### Calculated transverse speed of sound and elastic constant C12 for crystals that contain lead

The table below lists the transverse speed of sound and elastic constant C12 of 10 crystals that contain lead. All values were calculated with PBEsol in VASP 6.6.1.

```
crystal            structure  transverse speed of sound (km/s)  C12 (GPa)
FeRu2Pb              Heusler                               2.4        172
LiGaPb2O6              P-31m                               2.7        127
PbTiO3      cubic perovskite                               3.4        126
La2SnPbO6                R-3                               2.4        105
Ba2TiPbO6              Fm-3m                               3.4         87
TiPbTeO2                P4mm                               2.2         70
SnPbO3                   R-3                               1.8         65
Pb4Te3Se              P4/mmm                               1.8         52
Al2PbTe4                I422                               1.7         27
Li4PbSe2I2            P4/mmm                               1.6         22
```

The transverse speed of sound and the elastic constant C12 seem to follow each other: in most cases, a crystal with a higher transverse speed of sound also has a higher elastic constant C12. An exception is Ba2TiPbO6: its transverse speed of sound is higher than that of FeRu2Pb (3.4 km/s against 2.4 km/s), yet its elastic constant C12 is lower (87 GPa against 172 GPa). For the crystals that contain titanium, 3 in total, the mean transverse speed of sound is 3.0 km/s. For the rest it is 2.1 km/s. Calculations like these do not show whether all of these crystals can actually be made, and some of them exist only on paper.